Calculations with GLLB-SC in GPAW give the band gap and effective hole mass of 15 crystals of three elements, collected in the table. Prior relaxation of the structures used LDA.

| crystal | band gap (eV) | hole mass (mₑ) |
|---|---|---|
| Ga3AlN4 (P3m1) | 4.027 | 0.54 |
| ZnHgS2 (P3m1) | 1.089 | 0.44 |
| PbTiO3 (P4mm) | 2.978 | 0.56 |
| InAlN2 (Pmc2_1) | 2.701 | 0.65 |
| GaInO3 (P6_3/mmc) | 3.823 | 1.70 |
| Si2Ge3Sn (Imm2) | 0.505 | 0.13 |
| GaInN2 (Pmc2_1) | 1.489 | 0.33 |
| Sr2IBr3 (P-6m2) | 6.925 | 3.22 |
| Si2N2O (Cmc2_1) | 8.182 | 2.67 |
| MgHgS2 (R3m) | 1.907 | 0.40 |
| Ta3VO10 (Pm) | 2.943 | 3.01 |
| Tl2TeCl6 (Fm-3m) | 3.484 | 3.32 |
| Si7SnC8 (P3m1) | 1.426 | 0.67 |
| Ge5Te4S (Cm) | 0.647 | 0.06 |
| CdZnS2 (P-4m2) | 2.923 | 0.40 |

The largest effective hole mass belongs to Tl2TeCl6 (3.32 mₑ), the smallest to Ge5Te4S (0.06 mₑ). In most cases, the band gap is larger where the effective hole mass is larger. Compared with Ga3AlN4, Ta3VO10 has a larger effective hole mass, 3.01 mₑ against 0.54 mₑ, and nevertheless a smaller band gap, 2.943 eV against 4.027 eV. Crystals that contain sulfur, 4 in number, average 0.33 mₑ in effective hole mass, while the rest average 1.53 mₑ.